**Table of ionisation energy, electron affinity and surface energy relative to the bulk and H2, films with (110) faces**

This memo covers 6 films with (110) faces. For each, ionisation energy, electron affinity and surface energy relative to the bulk and H2 were calculated with PBEsol, using GPAW.

```
crystal    crystal structure              film  ionisation energy (eV)  electron affinity (eV)  surface energy against bulk and H2 (J/m²)
Sn(110)              diamond   4.6 Å, H-capped                    4.89                   3.533                                       0.45
Ge(110)              diamond  10.1 Å, H-capped                    4.34                   3.675                                       0.38
SiGe(110)        zinc blende  21.5 Å, H-capped                    4.38                   3.719                                       0.31
Si(110)                 C2/m  10.2 Å, H-capped                    4.84                   3.475                                       0.14
SiC(110)         zinc blende  12.3 Å, H-capped                    5.06                   3.377                                      -0.04
C(110)               diamond   7.5 Å, H-capped                    3.18                   1.016                                      -0.79
```

Crystals with a higher surface energy relative to the bulk and H2 mostly have a larger electron affinity as well. Sn(110) and SiGe(110) go against this. Sn(110) has the higher surface energy relative to the bulk and H2 (0.45 J/m² against 0.31 J/m²), yet its electron affinity is smaller: 3.533 eV against 3.719 eV.